Here we consider 20 oxygen vacancies in crystals that contain oxygen and report their outward shift of the neighbours, maximum shift of a host atom and defect formation energy, which were calculated at the MACE-MPA-0 level with MACE 0.3.16.

```
crystal     crystal structure                                               defect  mean outward shift of neighbours (Å)  max. shift of a host atom (Å)  defect formation energy (eV)
Ba2CuHgO4              P4/mmm            O vacancy (5-fold site), cell of 31 atoms                                 -0.09                           0.19                          2.54
ZnCd5O6                 P-3m1            O vacancy (site 1 of 3), cell of 35 atoms                                 -0.04                           0.05                          3.34
IrRuO4                P-42_1m  O vacancy (next to 1 Ir and 2 Ru), cell of 23 atoms                                 -0.02                           0.11                          3.71
SrTiGeO5               P2_1/c            O vacancy (site 3 of 5), cell of 31 atoms                                  0.02                           0.32                          3.84
CdAs2O6                 P-31m                          O vacancy, cell of 26 atoms                                  0.02                           0.12                          3.85
GeSnO4                   Pnc2  O vacancy (next to 2 Ge and 1 Sn), cell of 23 atoms                                  0.08                           0.28                          3.95
GeSn3O8                  Immm            O vacancy (site 3 of 3), cell of 23 atoms                                  0.00                           0.22                          4.04
Ba2TiSnO6                Amm2           O vacancy (next to 1 Ti), cell of 29 atoms                                  0.37                           0.37                          4.13
MgZn7O8                  P3m1            O vacancy (site 7 of 8), cell of 47 atoms                                 -0.25                           0.32                          4.21
SiGe3O8                  C2/m            O vacancy (site 3 of 3), cell of 35 atoms                                  0.09                           0.35                          4.26
RbNbO3                   Amm2           O vacancy (next to 1 Nb), cell of 29 atoms                                  0.46                           0.46                          4.37
AlIn2Cu3O6               C2/m  O vacancy (next to 1 Al and 1 Cu), cell of 35 atoms                                 -0.01                           0.46                          4.41
MgZn4Cd3O8               P3m1            O vacancy (site 7 of 8), cell of 47 atoms                                 -0.07                           0.53                          5.12
ZrHf2TiO8                 I-4            O vacancy (4-fold site), cell of 23 atoms                                  0.00                           0.18                          5.22
HfSiGeSnO8              I-4m2            O vacancy (2-fold site), cell of 23 atoms                                 -0.19                           0.22                          5.24
Sr2TaGaO6                I4/m            O vacancy (4-fold site), cell of 29 atoms                                 -0.23                           0.56                          5.62
ZrHf3O8                  Amm2            O vacancy (site 4 of 6), cell of 23 atoms                                  0.06                           0.13                          5.96
SiO2                     Ima2            O vacancy (site 2 of 3), cell of 35 atoms                                 -0.31                           0.39                          6.13
Sr3AlO                  Pm-3m                          O vacancy, cell of 39 atoms                                  0.11                           0.11                          6.23
Na3LiAl4O8                 C2            O vacancy (site 3 of 4), cell of 31 atoms                                 -0.23                           0.58                          6.55
```

For these crystals, the maximum shift of a host atom and the outward shift of the neighbours appear to vary independently of one another. Of all entries, the O vacancy in RbNbO3 shows the largest outward shift of the neighbours and the O vacancy in SiO2 the smallest.

The defects considered here are neutral, and their energies refer to atoms exchanged with the pure elements.